### Silicon vacancies, calculated maximum atomic spin moment and gap between filled and empty levels

Calculated values of maximum atomic spin moment and gap between filled and empty levels are given below for 11 silicon vacancies. All calculations used HSE06 and were run in VASP. All structures were first relaxed at the PBEsol level.

| crystal | crystal structure | defect | max. spin moment of an atom (μB) | gap between filled and empty levels (eV) |
|---|---|---|---|---|
| ScNbSi2Te8 | Cm | Si vacancy (next to 1 Sc and 3 Te), cell of 35 atoms | 0.0 | 0.0 |
| Si5SnC6 | P3m1 | Si vacancy (site 3 of 5), cell of 47 atoms | 0.2 | 0.1 |
| ZrSiC2 | R3m | Si vacancy, cell of 27 atoms | 0.3 | 0.0 |
| SiSn3C4 | P-43m | Si vacancy, cell of 31 atoms | 0.4 | 0.2 |
| Si4SnC5 | I-4 | Si vacancy, cell of 29 atoms | 0.4 | 1.1 |
| Si5GeN8 | I-4 | Si vacancy (site 2 of 2), cell of 27 atoms | 0.5 | 1.4 |
| Si3N4 | I-43d | Si vacancy, cell of 27 atoms | 0.5 | 1.4 |
| Si3Ge3N8 | R3 | Si vacancy, cell of 27 atoms | 0.6 | 1.5 |
| Si2GeSn3N8 | Pm | Si vacancy (site 2 of 2), cell of 27 atoms | 0.7 | 0.1 |
| ZrHfSi2O8 | I-4 | Si vacancy (site 2 of 2), cell of 23 atoms | 0.7 | 2.6 |
| SiO2 | P2_1 | Si vacancy (site 1 of 2), cell of 35 atoms | 0.8 | 2.9 |

- On the whole, crystals with a larger maximum atomic spin moment also have a larger gap between filled and empty levels.
- The Si vacancy in Si2GeSn3N8 and the Si vacancy in Si5GeN8 are an exception: the maximum atomic spin moment of the Si vacancy in Si2GeSn3N8 is larger (0.7 μB against 0.5 μB), but its gap between filled and empty levels of 0.1 eV is smaller than that of the Si vacancy in Si5GeN8 (1.4 eV).
- Averaged over the 4 crystals that contain carbon, the gap between filled and empty levels is 0.4 eV. For the others the mean is 1.4 eV.